## Calculated maximum shift of a host atom, defect formation energy and outward shift of the neighbours for a set of point defects in crystals that contain silicon

The following table reports calculated values of the maximum shift of a host atom, defect formation energy and outward shift of the neighbours for 11 point defects in crystals that contain silicon, obtained at the PBEsol level in GPAW 26.7.0.

| crystal | crystal structure | defect | max. shift of a host atom (Å) | defect formation energy (eV) | mean outward shift of neighbours (Å) |
|---|---|---|---|---|---|
| NaAlSi | P4/nmm | Na-on-Al antisite, cell of 24 atoms | 0.171 | 1.5 | 0.2 |
| SiGe | P-6m2 | Si vacancy, cell of 35 atoms | 0.408 | 2.5 | -0.3 |
| ZnSiO3 | Imm2 | Zn-on-Si antisite (site 2 of 2), cell of 30 atoms | 0.231 | 7.3 | 0.2 |
| Si2Ge5C5 | Pm | C vacancy (site 5 of 5), cell of 23 atoms | 0.365 | 0.6 | 0.4 |
| Si5Sn2C | Cmm2 | Si vacancy (site 1 of 3), cell of 31 atoms | 0.555 | 0.8 | -0.3 |
| Si5Ge3 | Cm | Ge vacancy (site 1 of 3), cell of 31 atoms | 2.288 | 3.0 | -0.6 |
| ZrSiTe | P4/nmm | Si vacancy, cell of 23 atoms | 0.082 | 2.6 | 0.0 |
| SiGe7Sn4 | P3m1 | Sn vacancy (site 3 of 4), cell of 35 atoms | 0.662 | 1.9 | -0.6 |
| SiGe5N8 | Pm | Si-on-Ge antisite (site 5 of 5), cell of 28 atoms | 0.093 | -2.4 | -0.1 |
| NbSiP | P4/nmm | Si vacancy, cell of 23 atoms | 0.114 | 1.9 | 0.0 |
| Si5Ge7 | R3 | Si vacancy (site 3 of 5), cell of 23 atoms | 0.395 | 2.6 | -0.4 |

Those 6 crystals in the table that contain germanium show a mean outward shift of the neighbours of -0.3 Å, the rest one of 0.0 Å. In most of these crystals a larger maximum shift of a host atom is matched by a smaller outward shift of the neighbours, although this holds as a tendency rather than a rule. One pair that goes against it is the C vacancy in Si2Ge5C5 and the Si-on-Ge antisite in SiGe5N8. Although the C vacancy in Si2Ge5C5 has the larger maximum shift of a host atom, 0.365 Å compared with 0.093 Å, its outward shift of the neighbours of 0.4 Å is larger than the -0.1 Å of the Si-on-Ge antisite in SiGe5N8.